The table covers 6 crystals of space group Fm-3m. Its columns give the volume per atom, shortest interatomic distance and band gap, as calculated with PBE in the unnamed plane-wave code.

```
crystal     volume per atom (Å³)  shortest distance (Å)  band gap (eV)
Mg2OsH6                     8.28                   1.70            3.3
Al2Au                      18.56                   2.62            0.0
WGe2                       19.17                   2.65            0.0
WTe2                       24.63                   2.88            0.0
Cs2AgBiBr6                 37.81                   2.85            1.3
Cs2SnI6                    48.40                   2.91            0.2
```

The shortest interatomic distance does not follow the band gap in any clear way here.